### Formation energy and volume per atom across crystals of space group P-6m2

The following table gives formation energy and volume per atom for 8 crystals of space group P-6m2. The values were obtained from PBEsol calculations performed with the unnamed plane-wave code.

| crystal | formation energy (eV/atom) | volume per atom (Å³) |
|---|---|---|
| In3Cu4Au | 0.1952 | 17.1 |
| NiRu11 | 0.0175 | 13.1 |
| TaWSi2 | -0.2355 | 15.2 |
| Mn2CoRhGe2 | -0.2443 | 12.7 |
| Nb4MoC2N3 | -0.9053 | 10.7 |
| ZrNb5N6 | -1.4031 | 10.6 |
| Hf2Ta3NbN6 | -1.4423 | 10.7 |
| Zr3NbN4 | -1.7227 | 11.4 |

Crystals with a larger volume per atom tend to have a higher formation energy as well. Zr3NbN4 and ZrNb5N6 run against this tendency. The volume per atom of Zr3NbN4 is larger (11.4 Å³ against 10.6 Å³), yet its formation energy is lower (-1.7227 eV/atom against -1.4031 eV/atom). Averaged over the 4 crystals that contain niobium, the volume per atom is 10.8 Å³. For the remaining crystals the mean is 14.5 Å³. In terms of volume per atom, In3Cu4Au (17.1 Å³) and ZrNb5N6 (10.6 Å³) mark the two ends of the range.